Electron affinity and minimum direct gap of films that contain aluminium

This table holds 15 films that contain aluminium. Each row gives the electron affinity and minimum direct gap, calculated with PBE+D3 in CP2K 2026.2. PBEsol provides the relaxed structures. The calculations here start from them.

| crystal | crystal structure | film | electron affinity (eV) | minimum direct gap (eV) |
|---|---|---|---|---|
| AlInCu2O4(11-20) | P-3m1 | 6.1 Å | 4.223 | 0.4 |
| GaAlSb2(100) | P-4m2 | 15.2 Å | 4.134 | 0.6 |
| Al2GaIn3N6(010) | Cm | 5.0 Å | 4.385 | 0.6 |
| AlIn2Sb3(100) | I-4m2 | 4.5 Å | 3.764 | 1.1 |
| InAlN2(11-20) | P3m1 | 8.3 Å | 4.244 | 1.1 |
| AlGaInAs3(010) | Imm2 | 8.2 Å | 4.000 | 1.2 |
| AlInCdO4(11-20) | R3m | 8.3 Å | 4.678 | 1.3 |
| Al4InP5(11-20) | R3m | 7.8 Å | 4.339 | 1.6 |
| AlGa2As3(11-20) | P3m1 | 4.0 Å | 3.711 | 1.8 |
| AlGaAsN(11-20) | R3m | 3.6 Å | 3.422 | 2.4 |
| AlN(10-10) | wurtzite | 10.8 Å | 2.973 | 2.7 |
| Al5GaN6(10-10) | P31m | 14.1 Å | 2.900 | 3.0 |
| AlGaO3(100) | C2/m | 5.8 Å | 3.761 | 3.1 |
| LaAlO3(11-20) | R-3c | 5.4 Å | 2.039 | 3.9 |
| CaLiAlF6(11-20) | P312 | 5.0 Å | 2.229 | 6.2 |

As a rule, a larger minimum direct gap comes with a smaller electron affinity. The rule is a tendency, not a law. GaAlSb2(100) has a minimum direct gap of 0.6 eV and an electron affinity of 4.134 eV. AlInCdO4(11-20) has a larger minimum direct gap, 1.3 eV. Its electron affinity, 4.678 eV, is nonetheless larger. This pair goes against the trend. Al4InP5(11-20) and AlIn2Sb3(100) give one more counterexample. Here Al4InP5(11-20) has the larger minimum direct gap: 1.6 eV versus 1.1 eV. But the electron affinity of Al4InP5(11-20) is 4.339 eV, and that value is larger than the 3.764 eV of AlIn2Sb3(100). At the top of the minimum direct gap scale stands CaLiAlF6(11-20), with 6.2 eV. At the bottom stands AlInCu2O4(11-20), with 0.4 eV. The 7 crystals that contain indium have a mean minimum direct gap of 1.0 eV. The others have a mean of 3.0 eV.